**Ionisation energy, surface energy, minimum direct gap and mean nearest-neighbour distance for a set of films with (11-20) faces that contain carbon**

This section reports the ionisation energy, surface energy, minimum direct gap and mean nearest-neighbour distance of 14 films with (11-20) faces that contain carbon. The values were computed at the PBE level using GPAW.

```
crystal          crystal structure   film  ionisation energy (eV)  surface energy (J/m²)  minimum direct gap (eV)  mean nearest-neighbour distance (Å)
TiSi3C4(11-20)                P3m1  6.3 Å                    4.90                  2.145                    1.096                                 1.84
TaSiC2(11-20)               P6_3mc  6.4 Å                    4.21                  1.793                    0.169                                 1.91
HfSiC2(11-20)                 P3m1  6.6 Å                    3.82                  1.526                    1.038                                 1.94
Si2GeC(11-20)                  R3m  3.6 Å                    5.01                  0.765                    1.061                                 1.95
SiSnC2(11-20)                 P3m1  8.4 Å                    4.82                  1.592                    0.304                                 1.95
Si5C(11-20)                   P3m1  3.6 Å                    5.05                  0.677                    0.765                                 2.05
SnGeSiC(11-20)                 R3m  7.5 Å                    4.48                  1.031                    0.281                                 2.07
Rb2PdC2(11-20)               P-3m1  5.5 Å                    1.55                  0.201                    1.066                                 2.09
Al2TeC(11-20)                  R3m  7.3 Å                    4.69                  0.462                    0.914                                 2.10
Al2CS(11-20)                  R-3m  9.6 Å                    4.73                  1.441                    0.449                                 2.13
Cs2PdC2(11-20)               P-3m1  8.6 Å                    2.40                  0.267                    1.318                                 2.17
Si3Ge4C(11-20)                P3m1  9.5 Å                    4.72                  0.680                    0.308                                 2.24
GePb2C(11-20)                  R3m  4.1 Å                    4.40                  0.366                    0.511                                 2.36
BaCd2TeC(11-20)               P3m1  8.8 Å                    3.86                  0.245                    0.666                                 2.44
```

A higher surface energy usually goes together with a smaller mean nearest-neighbour distance in this table. The tendency does not hold for Al2CS(11-20) and Si5C(11-20): Al2CS(11-20) has the higher surface energy, 1.441 J/m² against 0.677 J/m², but a larger mean nearest-neighbour distance, 2.13 Å against 2.05 Å. The mean nearest-neighbour distance ranges from 1.84 Å for TiSi3C4(11-20) to 2.44 Å for BaCd2TeC(11-20).